Formation energy, density and mean nearest-neighbour distance of crystals of two elements: calculated values

For each of 11 crystals of two elements, the table gives the formation energy, density and mean nearest-neighbour distance as calculated with r2SCAN in the unnamed plane-wave code.

```
crystal  structure  formation energy (eV/atom)  density (g/cm³)  mean nearest-neighbour distance (Å)
AgRe     CsCl type                        1.31            15.75                                 2.72
CuSi2       I4/mcm                        0.39             4.86                                 2.43
Si7C            Cm                        0.15             2.50                                 2.13
Ge7Sn         P3m1                        0.05             5.35                                 2.48
Mn5Ge2        C2/c                       −0.07             6.74                                 2.57
Al5W          R-3c                       −0.17             5.83                                 2.71
AlAu        P2_1/m                       −0.41            10.87                                 2.60
LaSb2         Cmce                       −1.03             6.79                                 3.05
NbP         I4_1md                       −1.11             6.44                                 2.54
NaO          P-62m                       −1.20             2.67                                 1.93
GeO2      P4_32_12                       −1.75             3.93                                 1.74
```

Where the density is higher, the mean nearest-neighbour distance is mostly larger too. Against this trend, Mn5Ge2 has a mean nearest-neighbour distance of 2.57 Å, which is smaller than the 2.71 Å of Al5W, although its density of 6.74 g/cm³ is higher than the 5.83 g/cm³ of Al5W. The same kind of exception appears when I compare GeO2 with Si7C. The density of GeO2 is 3.93 g/cm³ and that of Si7C is 2.50 g/cm³, so GeO2 has the higher density. Even so, the mean nearest-neighbour distance of GeO2 (1.74 Å) is smaller than that of Si7C (2.13 Å). At the top of the density range is AgRe with 15.75 g/cm³, and at the bottom is Si7C with 2.50 g/cm³.